Elastic constant C44, elastic constant C11, transverse speed of sound and Young's modulus across crystals that contain rhodium

The table below lists the elastic constant C44, elastic constant C11, transverse speed of sound and Young's modulus of 15 crystals that contain rhodium, all calculated with PBEsol in the unnamed code.

| crystal | C44 (GPa) | C11 (GPa) | transverse speed of sound (km/s) | Young's modulus (GPa) |
|---|---|---|---|---|
| Al2RhOs (Heusler) | 136 | 398.61 | 3.475 | 331.41 |
| NbAl5Rh4 (P4/mmm) | 125 | 336.63 | 3.645 | 261.62 |
| Al2NiRh (P4/mmm) | 123 | 265.76 | 3.452 | 223.20 |
| Al3PtRhRu (P4mm) | 110 | 306.92 | 3.182 | 259.05 |
| V6CoRh (Pm-3) | 96 | 435.65 | 3.877 | 297.21 |
| Pt5Rh (P4/mmm) | 94 | 422.34 | 2.056 | 233.21 |
| RhIrW6 (Pm-3) | 94 | 628.85 | 2.664 | 355.37 |
| Al5RhWMo (P4/mmm) | 93 | 226.69 | 3.052 | 179.61 |
| GaRh3Ge2 (P6/mmm) | 76 | 280.53 | 3.047 | 213.38 |
| Nb6CoRh (Pm-3) | 67 | 399.03 | 3.136 | 237.59 |
| AuRhSn2 (P-3m1) | 54 | 155.32 | 1.869 | 104.26 |
| Al3Rh (Cu3Au type) | 53 | 216.60 | 3.119 | 140.40 |
| RhSb3 (Im-3) | 49 | 193.53 | 2.679 | 142.62 |
| Cu6PtRh (P-6m2) | 43 | 262.99 | 2.011 | 130.23 |
| Al2CuRh (P3m1) | 40 | 205.31 | 2.783 | 136.01 |

Crystals with a higher transverse speed of sound mostly have a higher elastic constant C44 as well, though not in every case. A case that breaks the pattern is Al3Rh. Its transverse speed of sound is higher than that of Pt5Rh (3.119 km/s vs. 2.056 km/s), and still its elastic constant C44 is lower, 53 GPa against 94 GPa for Pt5Rh. A similar transverse speed of sound doesn't mean a similar elastic constant C44 here. Al3PtRhRu and Nb6CoRh have 3.182 km/s and 3.136 km/s, but 110 GPa and 67 GPa. The highest transverse speed of sound here belongs to V6CoRh, at 3.877 km/s. The lowest transverse speed of sound belongs to AuRhSn2, at 1.869 km/s. The mean transverse speed of sound is 2.416 km/s among the 3 crystals that contain platinum and 3.067 km/s among the remaining ones.